### Calculated ionisation energy, electron affinity and band gap of films with (100) faces

The table below collects the ionisation energy, electron affinity and band gap of 12 films with (100) faces, all of them calculated with SCAN in VASP. All structures had first been relaxed with PBEsol, and the present calculations were carried out on these relaxed structures.

| crystal | crystal structure | film | ionisation energy (eV) | electron affinity (eV) | band gap (eV) |
|---|---|---|---|---|---|
| CsCNO(100) | Pnma | 11.7 Å | 6.1 | 1.2 | 5.0 |
| HfO2(100) | Pca2_1 | 10.4 Å | 7.5 | 3.0 | 4.6 |
| ZrO2(100) | – | 8 Å, O at the surface | 7.7 | 3.7 | 4.0 |
| KIO3(100) | P2_1/m | 8.3 Å | 6.6 | 2.7 | 3.8 |
| TiO2(100) | C2/m | 17.5 Å | 7.8 | 4.7 | 3.2 |
| Bi2SO2(100) | I4/mmm | 7.6 Å | 5.2 | 3.3 | 1.8 |
| NbNO(100) | I4_1md | 7.8 Å | 6.6 | 4.8 | 1.8 |
| Ga3AsP2(100) | I-4m2 | 7.8 Å | 5.4 | 4.1 | 1.3 |
| LiBiTeSe(100) | Pmn2_1 | 6.7 Å | 5.1 | 4.4 | 0.7 |
| Sc2GeTe4(100) | I-4m2 | 8.7 Å | 4.7 | 4.1 | 0.6 |
| Mg4ZnO5(100) | C2/m | 17.2 Å | 4.4 | 3.9 | 0.5 |
| AlIn2Cu3O6(100) | C2/m | 14.1 Å | 5.9 | 5.5 | 0.4 |

A tendency can be seen between the two properties, in that a larger band gap usually comes with a higher ionisation energy. A departure from this tendency is seen for CsCNO(100) and TiO2(100). Of the two, CsCNO(100) has the larger band gap, 5.0 eV compared with 3.2 eV, whereas its ionisation energy, 6.1 eV, is lower than the 7.8 eV of TiO2(100). The comparison of LiBiTeSe(100) with AlIn2Cu3O6(100) also runs against the trend. With a band gap of 0.7 eV, LiBiTeSe(100) exceeds the 0.4 eV of AlIn2Cu3O6(100) and thus has the larger band gap, but its ionisation energy (5.1 eV) is lower than the value of 5.9 eV obtained for AlIn2Cu3O6(100). Of the crystals listed, TiO2(100) has the highest ionisation energy, 7.8 eV, and Mg4ZnO5(100) the lowest, at 4.4 eV. Averaged over the 9 crystals that contain oxygen, the ionisation energy comes to 6.4 eV, compared with 5.1 eV for the remainder.